Below are density of states near the Fermi level and work function of 8 films that contain tungsten. None of the values is measured. They were computed in SIESTA 5.4.2 with BLYP. These calculations start from structures relaxed with PBEsol.

| crystal | crystal structure | film | DOS within 0.2 eV of the Fermi level (states/eV per atom) | work function (eV) |
|---|---|---|---|---|
| AlW2(001) | Fmmm | 19.6 Å | 0.7 | 4.8 |
| WO2(100) | rutile | 12.4 Å | 0.3 | 5.7 |
| CoWP(010) | Pnma | 3.7 Å | 1.0 | 3.9 |
| TaVWSi6(110) | I4mm | 6.8 Å | 0.8 | 3.6 |
| HfCoW(110) | Fmmm | 8.5 Å | 1.0 | 3.4 |
| Ta2WMoN4(010) | Cm | 7.6 Å | 0.4 | 3.4 |
| W2Mo(001) | I4/mmm | 18.9 Å | 0.8 | 3.2 |
| AgW3(111) | Cu3Au type | 6.9 Å | 1.3 | 4.5 |

The highest density of states near the Fermi level belongs to AgW3(111), at 1.3 states/eV per atom. The lowest belongs to WO2(100), at 0.3 states/eV per atom. Knowing the density of states near the Fermi level of a crystal here says little about its work function.